Here we have 8 crystals that contain tungsten, and for each one the static permittivity and minimum direct gap were calculated with r2SCAN, using the unnamed code.

\begin{tabular}{lrrr}
\hline
crystal & structure & static relative permittivity & minimum direct gap (eV) \\
\hline
Na2WO4 & spinel & 6 & 5.743 \\
BaWO4 & I4\_1/a & 9 & 5.288 \\
Sr2ZnWO6 & I4/m & 28 & 3.651 \\
WPb2O5 & C2/m & 18 & 3.587 \\
Ba2ZnWO6 & Fm-3m & 32 & 3.538 \\
Sr2MgWO6 & I4/m & 21 & 3.472 \\
WSnO5 & Pmc2\_1 & 8 & 2.045 \\
WN2 & P-6m2 & 13 & 1.542 \\
\hline
\end{tabular}

Na2WO4 comes out with the largest minimum direct gap in the table, 5.743 eV, while WN2 has the smallest, 1.542 eV. As far as this table goes, the static permittivity and the minimum direct gap have no clear connection.